Consider 20 crystals of space group P-4m2. For each of them, volume per atom, Poisson's ratio and elastic constant C13 were calculated with PBEsol, using the unnamed code, and the results are collected in the table.

| crystal | volume per atom (Å³) | Poisson's ratio | C13 (GPa) |
|---|---|---|---|
| In2Cu2SnSb | 21.39 | 0.396 | 51 |
| Ti2Al2Cu2PtIr | 13.93 | 0.384 | 177 |
| InAgSe2 | 27.26 | 0.380 | 49 |
| AgInTe2 | 33.01 | 0.361 | 39 |
| Ti2Al2NiCu2Pt | 13.44 | 0.356 | 162 |
| In3AgAs2Se2 | 27.79 | 0.344 | 46 |
| TaPt2Mo5 | 15.51 | 0.340 | 159 |
| Lu2O3 | 14.43 | 0.328 | 58 |
| In2Ni2SnSb | 19.62 | 0.326 | 63 |
| La2O3 | 18.15 | 0.323 | 56 |
| NbIr2Mo5 | 15.33 | 0.323 | 175 |
| Y2O3 | 15.32 | 0.321 | 58 |
| Zn6SeS5 | 19.71 | 0.308 | 63 |
| Al3CuP2S2 | 19.24 | 0.306 | 70 |
| Al3CuP2Se2 | 20.86 | 0.306 | 64 |
| Al2Ni3Cu3 | 11.37 | 0.306 | 154 |
| Al3CuP2Te2 | 23.44 | 0.301 | 56 |
| ZrTiCo2P2 | 14.03 | 0.278 | 122 |
| Al2WMo5 | 14.94 | 0.268 | 128 |
| Ge3Sn | 25.69 | 0.244 | 41 |

As a rule, though not without exceptions, a larger volume per atom goes with a lower elastic constant C13 in this table. Al3CuP2S2 runs against this trend. Its volume per atom is larger than that of Lu2O3 (19.24 Å³ against 14.43 Å³), yet its elastic constant C13 is higher (70 GPa against 58 GPa). NbIr2Mo5 and ZrTiCo2P2 do not follow the tendency either. Here NbIr2Mo5 has the larger volume per atom, at 15.33 Å³ against 14.03 Å³ for ZrTiCo2P2, while its elastic constant C13 is higher, with 175 GPa against 122 GPa.

As for making these crystals, the calculations leave the question open. Some of them exist only on paper.